**A worked example: densities of states near the Fermi level in crystals that contain carbon**

We calculated the densities of states near the Fermi level of 10 crystals that contain carbon with LAK, running the calculations in VASP. The table gathers the results. The geometry of each crystal comes from an earlier relaxation with r2SCAN, a separate method. One column needs no calculation at all: the mean atomic mass comes straight from the formula. These calculations do not settle whether all of the crystals can be made. Some of them have so far only been studied on paper.

| crystal | mean atomic mass (u) | DOS within 0.2 eV of the Fermi level (states/eV per atom) |
|---|---|---|
| Nb2C (CdI2 type) | 66 | 0.285 |
| ZrTiW2C4 (C2/m) | 69 | 0.292 |
| Ti5C2N3 (C2/m) | 31 | 0.330 |
| Zr3TaAl2C2 (P3m1) | 67 | 0.336 |
| NbWC (P4/nmm) | 96 | 0.436 |
| TaNb2CN2 (Amm2) | 68 | 0.458 |
| W2C (P-31m) | 127 | 0.529 |
| TiAlWC (P-6m2) | 68 | 0.542 |
| TiNbSiC (R3m) | 45 | 0.573 |
| TiCrSiC (R3m) | 35 | 0.885 |

The highest density of states near the Fermi level belongs to TiCrSiC (0.885 states/eV per atom), the lowest to Nb2C (0.285 states/eV per atom). It is worth checking whether mean atomic mass and density of states near the Fermi level are related. In this table they show no clear connection. ZrTiW2C4 and TiAlWC have nearly the same mean atomic mass, 69 u and 68 u, but clearly different density of states near the Fermi level: 0.292 states/eV per atom against 0.542 states/eV per atom.